### Transverse speed of sound, bulk modulus, volume per atom and Young's modulus of crystals of space group Cmmm that contain oxygen

The entries in the table are the transverse speed of sound, bulk modulus, volume per atom and Young's modulus of 15 crystals of space group Cmmm that contain oxygen, computed with MACE-MPA-0 in MACE. Calculations of this kind cannot tell us whether all of these crystals can actually be made, and some of them exist only on paper.

```
crystal	transverse speed of sound (km/s)	bulk modulus (GPa)	volume per atom (Å³)	Young's modulus (GPa)
HgPt3O6	2.3	177.6	12.433	162.91
NaLiBi2O6	2.6	99.8	13.715	117.45
Na5In3O4	2.6	38.4	17.480	68.53
ErWO4	3.0	175.7	13.346	199.29
TaMoO4	3.1	218.0	12.458	195.31
Hf3NbO8	3.3	265.8	10.814	279.60
TiTa2NbO8	3.3	233.6	11.766	220.92
ZrHf2NbO8	3.4	203.7	12.801	222.38
Hf2TiNbO8	3.4	197.0	12.195	218.57
NaLaHf2O6	3.4	158.8	13.493	224.64
VGeO4	3.8	196.8	10.081	197.56
Ti2Sn3O10	4.0	178.9	11.794	230.96
Re2MoO9	4.1	162.2	15.260	236.43
SrCaZr2O6	4.2	148.5	14.059	215.92
ZrGe3O8	4.3	184.0	10.597	262.46
```

On the whole, the volume per atom is smaller where the bulk modulus is higher. The trend does not hold for TaMoO4 and ZrGe3O8. With 218.0 GPa, TaMoO4 has the higher bulk modulus (against 184.0 GPa for ZrGe3O8), but its volume per atom is larger: 12.458 Å³ against 10.597 Å³.

One more exception involves ZrHf2NbO8 and Ti2Sn3O10. If we compare the two, the bulk modulus of ZrHf2NbO8 is higher, 203.7 GPa against 178.9 GPa. Its volume per atom, however, is larger: 12.801 Å³ for ZrHf2NbO8 and 11.794 Å³ for Ti2Sn3O10. Averaged over the 3 crystals that contain sodium, the volume per atom is 14.896 Å³. For the remaining crystals the mean is 12.300 Å³.